Here are 9 crystals of three elements with their effective hole mass and density. The values come from r2SCAN+rVV10 calculations run in the unnamed code.

```
crystal   structure  hole mass (mₑ)  density (g/cm³)
Al2GaAs3     Cmc2_1             0.3             4.26
Sn2SeS       Pmn2_1             0.3             5.57
SrPbO2       Pmc2_1             0.4             7.79
ZnSnSe2       P-6m2             0.4             4.67
ZnSn3O4        P4mm             0.8             5.92
SnSiO3         P2/c             1.1             4.93
SiPbS4        P-4m2             1.1             4.22
Ga2Ge2O5      P-3m1             1.2             5.84
Ag2ReCl6        R-3             1.6             5.03
```

The density ranges from 4.22 g/cm³ for SiPbS4 up to 7.79 g/cm³ for SrPbO2. The density and the effective hole mass don't appear to be related in any obvious way here.